**Calculated volume per atom and density of crystals of three elements**

For 16 crystals of three elements, the volume per atom and density given below were obtained from PET-OMat-S+D3(BJ) calculations carried out in UPET. Of the quantities in the table, the mean atomic mass alone is fixed by the formula and is not a calculated result.

```
crystal             volume per atom (Å³)  mean atomic mass (u)  density (g/cm³)
Bi4Te5Se (P2/m)                     32.8                 155.3             7.87
MgCdTe2 (P3m1)                      33.9                  98.0             4.81
BaBrF (P4/nmm)                      25.6                  78.7             5.11
ZrHf3S8 (P2/m)                      21.6                  73.6             5.66
Mg4Te3S (Cm)                        29.9                  64.0             3.56
MgSn5O6 (P4mm)                      17.0                  59.5             5.81
Al3SbAs2 (I-4m2)                    24.8                  58.8             3.94
GaInN2 (Pmn2_1)                     13.5                  53.1             6.54
BaTiO3 (R3m)                        13.1                  46.6             5.89
CaSnO3 (Pnma)                       12.6                  41.4             5.45
ZnPS3 (C2/m)                        19.5                  38.5             3.29
BaNa4N2 (I4_1/amd)                  21.4                  36.8             2.85
Y2Si2O7 (C2/m)                      13.1                  31.5             3.99
Al2GaN3 (P3m1)                      10.8                  27.6             4.25
Al3BN4 (Cm)                          9.2                  18.5             3.34
LiMgN (P4_2/mmc)                    10.1                  15.1             2.49
```

Mean atomic mass and volume per atom are positively correlated in this set: crystals whose mean atomic mass is higher mostly have a larger volume per atom. The trend does not hold for GaInN2 and BaNa4N2. Although the mean atomic mass of GaInN2, 53.1 u, is higher than that of BaNa4N2, 36.8 u, the volume per atom of GaInN2 (13.5 Å³) is smaller than that of BaNa4N2 (21.4 Å³).